Debye temperature, Young's modulus and longitudinal speed of sound of crystals that contain magnesium

The Debye temperature, Young's modulus and longitudinal speed of sound of 10 crystals that contain magnesium were calculated with PET-OMAD-S in UPET and are listed below. The mean atomic mass follows directly from the formula and was not calculated.

```
crystal,mean atomic mass (u),elastic Debye temperature (K),Young's modulus (GPa),longitudinal speed of sound (km/s)
MgZnAg6 (P4/mmm),92,264,101,4.0
Lu2MgC2 (P-3m1),80,258,88,4.2
Mg5ZnTe6 (P31m),79,183,33,3.6
Mg3CdHgSe4S (Pm),73,191,37,3.8
Mg4Te3S (Pm-3m),64,320,87,4.8
Mg2TeSe (P-4m2),64,189,30,3.8
Mg8SiSn3 (Pm-3m),48,322,65,4.8
Mg6SiTe2C (Fm-3m),44,338,71,5.2
Mg5TeSeS3 (Cm),42,422,105,5.8
CaMgMo2N6 (Cm),34,460,116,6.1
```

Crystals with a higher Debye temperature mostly have a higher longitudinal speed of sound as well. An exception: the Debye temperature of MgZnAg6 is higher than that of Lu2MgC2 (264 K against 258 K), but its longitudinal speed of sound is lower (4.0 km/s against 4.2 km/s). The Debye temperature is highest for CaMgMo2N6 (460 K) and lowest for Mg5ZnTe6 (183 K).